Calculated mean nearest-neighbour distance, density and density of states near the Fermi level for crystals that contain zirconium

The table gives calculated mean nearest-neighbour distance, density and density of states near the Fermi level for 13 crystals that contain zirconium. The calculations were done in SIESTA at the RPBE level.

```
crystal     structure  mean nearest-neighbour distance (Å)  density (g/cm³)  DOS within 0.2 eV of the Fermi level (states/eV per atom)
Zr2P            P-62m                               2.7470            6.200                                                        0.7
Zr3HfC4          C2/m                               2.3533            7.905                                                        0.1
Cs2BaZrS4       P-3m1                               3.0250            3.919                                                        1.0
ZrWSi            Ima2                               2.6451            9.861                                                        0.6
Zr2HfTiN4      P4/mmm                               2.2724            8.223                                                        0.4
ZrHfWC          P-6m2                               2.4316           11.490                                                        0.9
ZrTi2N2O         I4mm                               2.1350            5.846                                                        0.5
ZrTi3N4         Pm-3m                               2.1930            5.724                                                        0.4
Zr2NiPt        P4/mmm                               2.8441           10.041                                                        1.2
Zr2Zn          I4/mmm                               2.9560            6.546                                                        1.1
ZrHfCo4Si4       Cmmm                               2.3890            7.471                                                        0.6
Zr5CN4           R-3m                               2.3119            6.938                                                        0.3
ZrNbN2         P4/mmm                               2.2667            7.553                                                        0.5
```

The density and the mean nearest-neighbour distance do not seem to be connected in any clear way here. The density ranges from 3.919 g/cm³ for Cs2BaZrS4 up to 11.490 g/cm³ for ZrHfWC. On average, the density is 8.772 g/cm³ for the 4 crystals that contain hafnium and 6.959 g/cm³ for the rest.